# Density of states near the Fermi level and distance to the site's neighbours across tin-doped crystals

Here we give calculated density of states near the Fermi level and distance to the site's neighbours for 9 tin-doped crystals. All values come from PBE runs in VASP.

| crystal | crystal structure | defect | DOS within 0.4 eV of the Fermi level (states/eV per atom) | mean distance to neighbours (Å) |
|---|---|---|---|---|
| AlGaPN | Pmm2 | Sn-doped, cell of 32 atoms | 0.1 | 2.3341 |
| Ga2InSb2P | P3m1 | Sn-doped, cell of 24 atoms | 0.2 | 2.6659 |
| Ba2TiNbO6 | P4/mmm | Sn-doped, cell of 40 atoms | 0.2 | 2.0950 |
| PtSb2 | Pa-3 | Sn-doped, cell of 24 atoms | 0.3 | 2.7585 |
| YCuAs2 | P4/nmm | Sn-doped, cell of 32 atoms | 0.3 | 2.6236 |
| Al2Ir | P4/mmm | Sn-doped, cell of 24 atoms | 0.3 | 2.9796 |
| AlW2Si3 | P4mm | Sn-doped, cell of 24 atoms | 0.3 | 2.7728 |
| Zr2AlN | P6_3/mmc | Sn-doped, cell of 32 atoms | 0.4 | 3.1391 |
| InSb | Cmcm | Sn-doped, cell of 24 atoms | 0.4 | 3.1425 |

The largest distance to the site's neighbours in the table belongs to Sn-doped InSb (3.1425 Å), the smallest to Sn-doped Ba2TiNbO6 (2.0950 Å). Crystals with a larger distance to the site's neighbours tend to have a higher density of states near the Fermi level as well. Sn-doped AlGaPN runs against this trend: its distance to the site's neighbours is larger than that of Sn-doped Ba2TiNbO6 (2.3341 Å against 2.0950 Å), yet its density of states near the Fermi level, at 0.1 states/eV per atom, is lower than the 0.2 states/eV per atom of Sn-doped Ba2TiNbO6.